Work function, surface energy and density of states near the Fermi level for a set of films that contain tantalum

In this exercise we work with 14 films that contain tantalum, whose work function, surface energy and density of states near the Fermi level were computed at the PBE level in Quantum ESPRESSO.

| crystal | crystal structure | film | work function (eV) | surface energy (J/m²) | DOS within 0.2 eV of the Fermi level (states/eV per atom) |
|---|---|---|---|---|---|
| TaWMo(11-20) | P3m1 | 6.8 Å | 4.70 | 3.0 | 0.988 |
| TiTa(110) | CsCl type | 4.6 Å | 4.20 | 1.9 | 1.558 |
| Ta2Si(101) | I4/mcm | 7.9 Å | 4.04 | 2.6 | 0.815 |
| TaWN2(11-20) | P3m1 | 7.7 Å | 3.67 | 1.2 | 0.416 |
| TaSi2(0001) | P6_222 | 8.8 Å | 4.20 | 2.3 | 0.761 |
| TaAg3(111) | Cu3Au type | 9.6 Å | 4.37 | 0.9 | 1.560 |
| Ti3Ta2NbC6(100) | C2/m | 14.0 Å | 3.93 | 3.5 | 0.365 |
| ZrTa5C6(100) | C2/m | 14.4 Å | 4.08 | 3.5 | 0.386 |
| Ta2NbGe6(001) | C222 | 6.8 Å | 4.35 | 1.8 | 0.951 |
| Ta3NbC4(110) | P4/mmm | 9.0 Å | 3.56 | 1.5 | 0.361 |
| HfTaC2(10-10) | R-3m | 4.6 Å | 4.32 | 3.9 | 0.585 |
| TaAlNiRu(110) | P4mm | 8.6 Å | 4.42 | 1.9 | 0.749 |
| TaMoN2(10-10) | P-3m1 | 7.5 Å | 4.36 | 2.0 | 0.455 |
| TaCo3(111) | Cu3Au type | 4.2 Å | 4.75 | 2.7 | 1.950 |

Work function and density of states near the Fermi level tend to move together here, a larger work function mostly coming with a higher density of states near the Fermi level. Compare TaAlNiRu(110) with TiTa(110). With 4.42 eV against 4.20 eV, TaAlNiRu(110) has the larger work function, and still its density of states near the Fermi level is lower: 0.749 states/eV per atom against 1.558 states/eV per atom. If only the 4 crystals that contain carbon are taken, the mean density of states near the Fermi level is 0.424 states/eV per atom. Without them it is 1.020 states/eV per atom.